Calculated values of the ionisation energy, electron affinity and band gap are given below for 13 films that contain oxygen. They were obtained with PBE, using CP2K 2026.2. The crystal structures had been relaxed beforehand with PBEsol.

```
crystal         crystal structure    film  ionisation energy (eV)  electron affinity (eV)  band gap (eV)
LiNbO3(0001)                  R-3   9.4 Å                   6.942                   2.893          4.048
Zn2SiO4(110)                I-42d   7.5 Å                   7.650                   5.281          2.368
BaSr2O3(10-10)              P-3m1   9.6 Å                   2.564                   2.088          0.476
HfSiO4(110)                 F-43m   5.8 Å                   5.269                   4.413          0.856
SrAs2O6(11-20)              P-31m   4.9 Å                   6.604                   3.543          3.061
MgZnO2(10-10)                R-3m   3.5 Å                   5.537                   4.077          1.461
Mg3ZnO4(110)               P4/mmm   6.3 Å                   4.825                   2.501          2.324
ZnO(001)                rock salt  17.1 Å                   5.094                   4.267          0.827
TiO2(001)                I4_1/amd   7.2 Å                   6.235                   4.701          1.534
NbBO4(110)               I4_1/amd   8.8 Å                   7.934                   5.271          2.663
SiO2(001)                  rutile   6.7 Å                   6.928                   4.584          2.344
ZrTiO4(100)                Pmn2_1   7.8 Å                   7.462                   3.608          3.853
SiGeO4(001)                    C2  19.0 Å                   8.222                   5.410          2.812
```

The largest electron affinity in the table is found for SiGeO4(001) (5.410 eV), and the smallest electron affinity for BaSr2O3(10-10) (2.088 eV). Crystals with a higher ionisation energy tend to have a larger electron affinity as well. The tendency does not hold for LiNbO3(0001) and HfSiO4(110). Here LiNbO3(0001) has the higher ionisation energy (6.942 eV, against 5.269 eV for HfSiO4(110)), but its electron affinity, 2.893 eV, is smaller than the 4.413 eV found for HfSiO4(110). A similar exception is presented by ZrTiO4(100) relative to TiO2(001). The ionisation energy of ZrTiO4(100) is higher (7.462 eV against 6.235 eV), while its electron affinity is smaller, with 3.608 eV compared with 4.701 eV. The mean electron affinity is 4.922 eV among the 4 crystals that contain silicon and 3.661 eV among the remaining ones.